Crystals of space group Cmcm and their minimum direct gap and formation energy

Calculations with PBE in Quantum ESPRESSO provided the minimum direct gap and formation energy for the 10 crystals of space group Cmcm in the following table. From the formula alone follows the mean atomic mass, so this column is not a calculated result.

```
crystal   minimum direct gap (eV)  formation energy (eV/atom)  mean atomic mass (u)
CuBiSCl2                     0.64                       -0.60                    75
ZrTlCuS3                     0.66                       -1.02                    76
WO3                          1.51                       -2.14                    58
NaNbO3                       1.79                       -2.51                    33
TaAsO4                       1.85                       -2.02                    53
CsAu2Cl3                     1.85                       -0.72                   106
CuBF4                        2.21                       -2.18                    25
LaPO4                        4.04                       -2.66                    39
Cs2LiCl3                     5.15                       -1.95                    63
LiMgF3                       7.08                       -3.22                    18
```

Crystals with a higher mean atomic mass mostly have a higher formation energy as well. For LaPO4 and CuBF4, the tendency is reversed. Although LaPO4 has the higher mean atomic mass (39 u against 25 u), its formation energy of -2.66 eV/atom is lower than that of CuBF4, -2.18 eV/atom. Split by whether they contain chlorine, the crystals give mean values of formation energy of -1.09 eV/atom for the 3 that do and -2.25 eV/atom for those that do not.